Calculated values of distance to the site's neighbours and change in volume per atom follow for 6 point defects in crystals that contain silicon. Method: SOGGA. Program: VASP.

```
crystal  crystal structure                      defect  mean distance to neighbours (Å)  change in volume (%)
Si                 diamond  Te-doped, cell of 54 atoms                            2.634                 0.739
CoSi                 P2_13                    12.5% Be                            2.488                −1.471
Mn3Si                Fm-3m                    16.7% Co                            2.399                −0.964
HfSiO4            I4_1/amd  Pd-doped, cell of 48 atoms                            2.222                −0.126
SiB3                  Imma  Bi-doped, cell of 64 atoms                            2.196                 2.075
Si3N4                 P31c  Zn-doped, cell of 28 atoms                            1.914                 2.469
```

- Te-doped Si has the largest distance to the site's neighbours in the table, at 2.634 Å. Zn-doped Si3N4 has the smallest, at 1.914 Å.
- The trend is negative. Crystals whose change in volume per atom is larger usually show a smaller distance to the site's neighbours.
- Compare Te-doped Si and Mn3Si with 16.7% Co. Change in volume per atom: 0.739 % and −0.964 %. Distance to the site's neighbours: 2.634 Å and 2.399 Å. So Te-doped Si has the larger change in volume per atom but the larger distance to the site's neighbours.